**Table of formation energy, density of states near the Fermi level, mean nearest-neighbour distance and density for crystals of three elements**

The table lists formation energy, density of states near the Fermi level, mean nearest-neighbour distance and density for 9 crystals of three elements. All values were calculated at the LDA level with SIESTA.

```
crystal,formation energy (eV/atom),DOS within 0.2 eV of the Fermi level (states/eV per atom),mean nearest-neighbour distance (Å),density (g/cm³)
PdPt3Te4 (Cm),-0.2095,0.5,2.6135,11.28
TiNbRu2 (P4/mmm),-0.4834,0.7,2.6372,9.78
GaAlAs2 (P4/mmm),-0.1606,0.5,2.6347,5.59
LiGa2Au (Heusler),-0.3448,0.3,2.7073,9.33
NiPdGe (P6_3/mmc),-0.2236,0.6,2.4669,10.14
AlIn2P3 (P-3m1),-0.1331,0.5,2.6219,5.16
NbBiI (P3m1),-0.2034,1.2,2.8517,8.87
TaWTe4 (P-6m2),-0.1412,0.5,2.7461,9.70
Ni2SbTe2 (P6_3/mmc),-0.1839,0.5,2.5594,8.22
```

In this table, the density tends to drop as the formation energy rises. PdPt3Te4 and TiNbRu2 go against this tendency. PdPt3Te4 has the higher formation energy (-0.2095 eV/atom against -0.4834 eV/atom), but its density is higher (11.28 g/cm³ against 9.78 g/cm³). The density ranges from 5.16 g/cm³ for AlIn2P3 to 11.28 g/cm³ for PdPt3Te4.